**Calculated Fermi velocity and formation energy for crystals that contain molybdenum**

Using VASP with PBEsol, the Fermi velocity and formation energy were calculated for 8 crystals that contain molybdenum. The table shows the results.

\begin{tabular}{lrr}
\hline
crystal & mean Fermi velocity (×10⁵ m/s) & formation energy (eV/atom) \\
\hline
CoMo2 (fluorite) & 3.353 & 0.654 \\
CoMo3 (Immm) & 3.496 & 0.178 \\
Al2Mo (antifluorite) & 3.614 & 0.499 \\
TaMoSi2 (R-3m) & 3.768 & 0.078 \\
NbMoSi2 (R-3m) & 3.950 & -0.033 \\
Ta3Mo (P2/m) & 4.694 & -0.059 \\
PtMo (WC type) & 5.702 & -0.186 \\
TaMoCN (R3m) & 5.765 & -0.560 \\
\hline
\end{tabular}

TaMoCN has the highest Fermi velocity in the table, 5.765 ×10⁵ m/s, and CoMo2 the lowest, 3.353 ×10⁵ m/s. On the whole, the formation energy is lower where the Fermi velocity is higher. Al2Mo goes against this tendency. Its Fermi velocity is higher than that of CoMo3 (3.614 ×10⁵ m/s against 3.496 ×10⁵ m/s), yet its formation energy, 0.499 eV/atom, is higher than the 0.178 eV/atom of CoMo3.